## Change in volume per atom and distance to the site's neighbours for a set of point defects in crystals that contain hafnium

Below are the change in volume per atom and distance to the site's neighbours of 8 point defects in crystals that contain hafnium. All values were calculated with r2SCAN+D3(BJ), using VASP.

<table>
<tr><th>crystal</th><th>crystal structure</th><th>defect</th><th>change in volume (%)</th><th>mean distance to neighbours (Å)</th></tr>
<tr><td>HfTe2</td><td>CdI2 type</td><td>25% Lu</td><td>1.255</td><td>2.961</td></tr>
<tr><td>HfTaTe4</td><td>P2/m</td><td>Bi-doped, cell of 24 atoms</td><td>0.073</td><td>2.928</td></tr>
<tr><td>ZrHfTa2Te8</td><td>P2/m</td><td>Nb-doped, cell of 24 atoms</td><td>-0.047</td><td>2.824</td></tr>
<tr><td>Hf2TiTe2Se4</td><td>P3m1</td><td>12.5% Br</td><td>-0.852</td><td>2.763</td></tr>
<tr><td>Hf2TeSe2S</td><td>P3m1</td><td>11.1% Cl</td><td>-0.105</td><td>2.722</td></tr>
<tr><td>Hf2TeSe3</td><td>P-3m1</td><td>12.5% Nb</td><td>-1.953</td><td>2.697</td></tr>
<tr><td>ZrHf2S6</td><td>P-3m1</td><td>As-doped, cell of 36 atoms</td><td>-0.265</td><td>2.694</td></tr>
<tr><td>Hf2Se3S</td><td>P3m1</td><td>Ta-doped, cell of 24 atoms</td><td>-1.661</td><td>2.559</td></tr>
</table>

In the table, HfTe2 with 25% Lu has the largest change in volume per atom, at 1.255 %, and Hf2TeSe3 with 12.5% Nb has the smallest change in volume per atom, at -1.953 %. Crystals with a larger change in volume per atom mostly have a larger distance to the site's neighbours as well. Hf2TeSe2S with 11.1% Cl and Hf2TiTe2Se4 with 12.5% Br run against this tendency. Hf2TeSe2S with 11.1% Cl has the larger change in volume per atom, -0.105 % against -0.852 %, but its distance to the site's neighbours, 2.722 Å, is smaller than the 2.763 Å of Hf2TiTe2Se4 with 12.5% Br. For the 4 crystals that contain selenium, the change in volume per atom averages -1.143 %, compared with 0.254 % for all others.